Shear modulus, density and elastic constant C11 for a set of crystals that contain indium

Listed: shear modulus, density and elastic constant C11 of 12 crystals that contain indium, computed with SevenNet-0 in SevenNet. Mean atomic masses are taken from the formulas, not from the calculations.

```
crystal             shear modulus (GPa)  density (g/cm³)  mean atomic mass (u)  C11 (GPa)
InAu2Pd (I-4m2)                    12.9             14.2                153.79     143.21
In2TeSe (P4/mmm)                   12.1              6.3                109.05      57.82
In2SbAs (P-4m2)                    13.1              5.4                106.58      57.44
InCu4Au (F-43m)                    22.8             10.9                 94.33     145.34
AlIn6As7 (I-4m2)                   18.4              5.1                 88.60      72.75
In3Cu5 (P-6m2)                     14.8              8.4                 82.77     128.80
Sc2GaInSe6 (R3)                    15.0              5.1                 74.83      82.68
TiNbInC (P6_3mc)                   47.7              7.1                 66.90     192.08
In2Cd3O6 (R3m)                     24.0              6.4                 60.26     148.13
InBPN (P3m1)                       30.0              5.0                 42.65     132.44
Sr2InPO6 (Fm-3m)                   90.7              5.8                 41.70     265.63
Sc2AlInN4 (P4/mmm)                112.8              5.3                 35.97     337.61
```

Where the mean atomic mass is higher, the shear modulus is usually lower. Compare InCu4Au (mean atomic mass 94.33 u, shear modulus 22.8 GPa) with In3Cu5 (mean atomic mass 82.77 u, shear modulus 14.8 GPa). InCu4Au has the higher mean atomic mass, yet the higher shear modulus.